Computed distance to the site's neighbours and maximum gap near the Fermi level of point defects in crystals that contain gallium

PBEsol calculations in the unnamed code gave the distance to the site's neighbours and maximum gap near the Fermi level listed here for 14 point defects in crystals that contain gallium.

```
crystal      crystal structure                                                             defect  mean distance to neighbours (Å)  max. gap near the Fermi level (eV)
GaBO3                     R-3c                                         Zn-doped, cell of 40 atoms                             1.78                               3.355
NbGaO4                    C2/m                                                             25% Zn                             2.04                               3.240
ScAl2GaN4                   Pm  Mg-doped, +3% biaxial strain in the (010) plane, cell of 32 atoms                             2.08                               2.589
GaInO3                     R3c                                                           12.5% Zn                             2.10                               1.584
AlGaO3                     R32                                                            16.7% F                             2.17                               2.069
AlGa5As3P3                  Pm                                         Si-doped, cell of 24 atoms                             2.39                               0.854
GaAs                  wurtzite                                         Li-doped, cell of 36 atoms                             2.44                               0.452
Al3Ga3SbAs5               P3m1                                                           8.33% Si                             2.52                               0.215
Ga2AsP                      Cm               11.1% Se, −0.75% biaxial strain in the (11-20) plane                             2.52                               0.988
ZnGa2S4                      –                                  In-doped, sheet, cell of 28 atoms                             2.59                               1.267
Al4GaAs5                    Cm                                         Pb-doped, cell of 50 atoms                             2.74                               0.984
Ga2S3                     P6_1                                         Pb-doped, cell of 30 atoms                             2.74                               1.097
GaInSe2                      –                                  Pb-doped, sheet, cell of 32 atoms                             2.85                               0.692
SrGa2Te4                  Cccm                                         Ba-doped, cell of 28 atoms                             3.50                               0.258
```

The largest maximum gap near the Fermi level was found for Zn-doped GaBO3, at 3.355 eV. The smallest maximum gap near the Fermi level was that of Al3Ga3SbAs5 with 8.33% Si, at 0.215 eV. In most pairs of crystals, the one with the larger maximum gap near the Fermi level had the smaller distance to the site's neighbours. Against this tendency, Pb-doped Ga2S3 had a larger maximum gap near the Fermi level than Li-doped GaAs (1.097 eV and 0.452 eV) but a larger distance to the site's neighbours (2.74 Å and 2.44 Å). The 4 crystals that contain oxygen had a mean maximum gap near the Fermi level of 2.562 eV, the others one of 0.940 eV.